Calculated values of the density and mean nearest-neighbour distance for 9 crystals that contain germanium are collected in the table. The calculations used WC in SIESTA. The mean atomic mass follows from the chemical formula alone and did not need any calculation.

| crystal | mean atomic mass (u) | density (g/cm³) | mean nearest-neighbour distance (Å) |
|---|---|---|---|
| Si2GeC (P3m1) | 35.20 | 3.82 | 2.0455 |
| SiGe (R-3m) | 50.36 | 3.85 | 2.4049 |
| SiGe3 (P-4m2) | 61.49 | 4.52 | 2.4372 |
| Ge2SnS3 (Immm) | 60.02 | 4.70 | 2.7083 |
| GeSn3Se8 (C2) | 88.38 | 4.87 | 2.5120 |
| SiGe (I-4m2) | 50.36 | 4.89 | 2.5861 |
| Sc2GeTe4 (I-4m2) | 96.13 | 5.61 | 2.8907 |
| GeTe (rock salt) | 100.11 | 6.26 | 2.9832 |
| GeSn4Pb7 (Cm) | 166.49 | 7.24 | 2.8687 |

On the whole, the mean nearest-neighbour distance is larger where the density is higher. Compare GeSn3Se8 with Ge2SnS3. The density of GeSn3Se8 is higher (4.87 g/cm³ against 4.70 g/cm³), while its mean nearest-neighbour distance is smaller (2.5120 Å against 2.7083 Å). Of all the crystals listed, GeTe has the largest mean nearest-neighbour distance (2.9832 Å) and Si2GeC the smallest (2.0455 Å).